**Crystals of space group P3m1 that contain nitrogen: density, band gap and volume per atom**

For 7 crystals of space group P3m1 that contain nitrogen, we calculated the density, band gap and volume per atom with PBE+D3 in SIESTA, and the results are collected in the table below. Only the mean atomic mass is derived from the formula, not from the calculations.

```
crystal,mean atomic mass (u),density (g/cm³),band gap (eV),volume per atom (Å³)
MgSnN2,42.8,4.86,0.000,14.613
AlIn2N3,49.8,5.83,0.243,14.169
GaInN2,53.1,6.34,0.247,13.925
SnNCl,56.1,4.96,0.610,18.776
MgSiN2,20.1,3.03,1.426,11.033
Ga3AlN4,36.5,5.32,2.260,11.403
GaAlN2,31.2,4.66,2.818,11.118
```

Among the crystals listed, the largest volume per atom is found for SnNCl, at 18.776 Å³, while MgSiN2 has the smallest, at 11.033 Å³. Across the table, mean atomic mass and volume per atom broadly rise together. For GaInN2 and MgSnN2, the trend does not hold: the mean atomic mass is 53.1 u for GaInN2 and 42.8 u for MgSnN2, whereas the volume per atom is 13.925 Å³ and 14.613 Å³, respectively, so the volume per atom of GaInN2 is smaller. Averaged over the 3 crystals that contain gallium, the volume per atom is 12.149 Å³. The remaining ones average 14.648 Å³.